Crystals of space group P-6m2, mean nearest-neighbour distance, formation energy and density

For 11 crystals of space group P-6m2 I calculated the mean nearest-neighbour distance, formation energy and density with PBE, running the calculations in VASP. The table lists the results. The mean atomic mass follows from the chemical formula alone, so it is not a computed result.

<table>
<tr><th>crystal</th><th>mean atomic mass (u)</th><th>mean nearest-neighbour distance (Å)</th><th>formation energy (eV/atom)</th><th>density (g/cm³)</th></tr>
<tr><td>HfNb2VN4</td><td>58.91</td><td>2.19</td><td>-1.15</td><td>9.245</td></tr>
<tr><td>TaNb4C2N3</td><td>61.86</td><td>2.23</td><td>-0.81</td><td>9.188</td></tr>
<tr><td>AlW6SiC4</td><td>100.51</td><td>2.23</td><td>0.13</td><td>13.512</td></tr>
<tr><td>Fe7Si4</td><td>45.75</td><td>2.32</td><td>-0.28</td><td>6.393</td></tr>
<tr><td>Fe7Ge4</td><td>61.95</td><td>2.39</td><td>-0.06</td><td>7.952</td></tr>
<tr><td>Fe7Sn4</td><td>78.70</td><td>2.53</td><td>0.14</td><td>8.364</td></tr>
<tr><td>Nb2AsP</td><td>72.93</td><td>2.57</td><td>-0.81</td><td>7.216</td></tr>
<tr><td>NiAuSn2</td><td>123.27</td><td>2.64</td><td>-0.22</td><td>10.044</td></tr>
<tr><td>SrPdPt4</td><td>162.39</td><td>2.79</td><td>-0.53</td><td>14.184</td></tr>
<tr><td>In2SbP3</td><td>74.05</td><td>2.79</td><td>0.14</td><td>5.582</td></tr>
<tr><td>Ba6MgSc</td><td>111.66</td><td>4.02</td><td>0.17</td><td>3.728</td></tr>
</table>

I see a tendency for crystals with a higher mean atomic mass to have a larger mean nearest-neighbour distance too, with some exceptions. This does not hold for AlW6SiC4 and Nb2AsP: AlW6SiC4 has the higher mean atomic mass of the two, 100.51 u against 72.93 u, and still the smaller mean nearest-neighbour distance, 2.23 Å against 2.57 Å. I see a steady rise of the mean nearest-neighbour distance along Fe7Si4 2.32 Å, Fe7Ge4 2.39 Å, Fe7Sn4 2.53 Å, where a single element moves down a group.